The table below lists the band gap, elastic constant C12, formation energy and Poisson's ratio of 9 crystals of four elements. All values were calculated with PBEsol using the unnamed code.

| crystal | structure | band gap (eV) | C12 (GPa) | formation energy (eV/atom) | Poisson's ratio |
|---|---|---|---|---|---|
| InAu2SnSb | P3m1 | 0.0 | 69.4 | -0.099 | 0.4573 |
| Cd2Hg2Te3Se | P3m1 | 0.0 | 36.7 | -0.263 | 0.3602 |
| MgGeSbN | P3m1 | 0.0 | 36.7 | -0.156 | 0.3329 |
| NbAlCoCu | P4mm | 0.0 | 144.1 | -0.269 | 0.2948 |
| Al3GaIn2P6 | P3m1 | 1.1 | 54.5 | -0.395 | 0.2818 |
| Cs6BrCl3O | R-3c | 2.2 | 7.8 | -1.757 | 0.2716 |
| AlGa4InP6 | R3 | 1.2 | 53.7 | -0.387 | 0.2608 |
| Ba2TiRuO6 | Fm-3m | 0.0 | 114.4 | -2.569 | 0.2604 |
| Cs6Br3ClO | R-3c | 2.1 | 7.3 | -1.727 | 0.2569 |

Among the crystals in the table, InAu2SnSb has the highest Poisson's ratio (0.4573), and Cs6Br3ClO has the lowest Poisson's ratio (0.2569). If we compare the formation energy with the Poisson's ratio, we see a general tendency for a higher formation energy to come with a higher Poisson's ratio. An exception is MgGeSbN. Its formation energy (-0.156 eV/atom) is higher than that of Cd2Hg2Te3Se (-0.263 eV/atom), while its Poisson's ratio (0.3329) is lower than that of Cd2Hg2Te3Se (0.3602). The mean Poisson's ratio is 0.2630 for the 3 crystals that contain oxygen, and 0.3313 for those that do not. As a rule, PBEsol underestimates band gaps compared with measurement.